## Table: Poisson's ratio, elastic constant C44, density and elastic constant C11 for crystals that contain antimony

The Poisson's ratio, elastic constant C44, density and elastic constant C11 of 11 crystals that contain antimony follow, all computed in CP2K with LDA.

| crystal | structure | Poisson's ratio | C44 (GPa) | density (g/cm³) | C11 (GPa) |
|---|---|---|---|---|---|
| Al3Ga3SbAs5 | P3m1 | 0.256 | 37 | 4.7 | 130.04 |
| Ga3SbAs2 | P3m1 | 0.254 | 36 | 5.5 | 121.12 |
| Bi3SbSe6 | R3m | 0.245 | 35 | 7.6 | 99.39 |
| In4Sb2AsP | I-4 | 0.295 | 34 | 5.6 | 77.88 |
| Al2SbAs | R3m | 0.260 | 32 | 4.1 | 117.42 |
| InSb | zinc blende | 0.293 | 29 | 5.8 | 66.40 |
| Al2InSbAs2 | P3m1 | 0.280 | 28 | 4.7 | 104.00 |
| KSbO3 | R-3 | 0.301 | 27 | 4.6 | 176.79 |
| AlGaIn2Sb4 | R3m | 0.280 | 24 | 5.5 | 87.92 |
| AlInSbAs | P3m1 | 0.285 | 23 | 5.0 | 99.93 |
| InAlSb2 | P3m1 | 0.280 | 21 | 5.2 | 89.44 |

At the top in density stands Bi3SbSe6 with 7.6 g/cm³, at the bottom Al2SbAs with 4.1 g/cm³. Sorting by elastic constant C11 roughly reverses the order by density: the higher the elastic constant C11, the lower the density, on the whole. Compare Ga3SbAs2 with AlInSbAs: the elastic constant C11 of Ga3SbAs2 is higher at 121.12 GPa (against 99.93 GPa), but its density of 5.5 g/cm³ is higher than the 5.0 g/cm³ of AlInSbAs.

Calculations with LDA usually underestimate volumes slightly. The densities are then slightly too high.